Calculated band gaps of crystals of space group Pm-3m

Using Quantum ESPRESSO 7.5 at the HSE06 level, we calculated the band gaps of 6 crystals of space group Pm-3m. The results are tabulated below. The geometries used here were obtained from an earlier relaxation with r2SCAN. The calculations do not produce the mean atomic mass, which is determined by the formula of each crystal.

| crystal | band gap (eV) | mean atomic mass (u) |
|---|---|---|
| Ca3CdF8 | 7.3 | 32.05 |
| CaCd3F8 | 5.7 | 44.11 |
| Ba3MgO4 | 1.7 | 62.54 |
| BaMg3O4 | 1.5 | 34.28 |
| SrB6 | 0.5 | 21.78 |
| Ti3AlN | 0.0 | 36.92 |

At 7.3 eV, the band gap of Ca3CdF8 is the largest in the set. At the other end, Ti3AlN has a band gap of 0.0 eV. The band gap does not appear to follow the mean atomic mass in any consistent way here.